### Overview of the calculated basal-plane product of resistivity and mean free path, bulk modulus, volume per atom and elastic constant C11 of crystals of three elements

Calculations with PBEsol, carried out in VASP, provided the basal-plane product of resistivity and mean free path, bulk modulus, volume per atom and elastic constant C11 of the 11 crystals of three elements given in the table.

| crystal | structure | basal-plane product of resistivity and mean free path (×10⁻¹⁶ Ω m²) | bulk modulus (GPa) | volume per atom (Å³) | C11 (GPa) |
|---|---|---|---|---|---|
| BaMgGa3 | I-4m2 | 18.5 | 48 | 23.0 | 78.06 |
| Sc2AsSe | R-3m | 13.5 | 90 | 19.9 | 162.71 |
| CdAg2Au | P-3m1 | 10.2 | 118 | 17.4 | 156.45 |
| YPd2Si2 | I4/mmm | 14.5 | 145 | 16.6 | 213.00 |
| Hf2Al3Ir | R-3m | 15.8 | 164 | 16.4 | 281.50 |
| TaWGe4 | P4/mmm | 15.2 | 179 | 15.4 | 291.98 |
| Zr2BC | P-3m1 | 15.9 | 199 | 13.5 | 317.67 |
| WMoGe | R3m | 13.3 | 204 | 15.6 | 276.81 |
| ZrVC2 | P4/mmm | 12.6 | 258 | 10.8 | 487.91 |
| NiAgIr2 | P4/mmm | 5.1 | 261 | 13.8 | 380.92 |
| TaCo2Ir | P4/mmm | 10.8 | 298 | 12.7 | 462.17 |

The volumes per atom and elastic constants C11 in the table are broadly anticorrelated: crystals with a larger volume per atom mostly show a lower elastic constant C11. One deviation from the trend is found when Sc2AsSe is compared with CdAg2Au: with a larger volume per atom (19.9 Å³ against 17.4 Å³), Sc2AsSe nevertheless has an elastic constant C11 that is higher (162.71 GPa against 156.45 GPa). The highest elastic constant C11 in the table is found for ZrVC2, at 487.91 GPa, and the lowest for BaMgGa3, at 78.06 GPa. The mean elastic constant C11 amounts to 374.86 GPa for the 3 crystals that contain iridium and to 248.07 GPa for all other crystals in the table.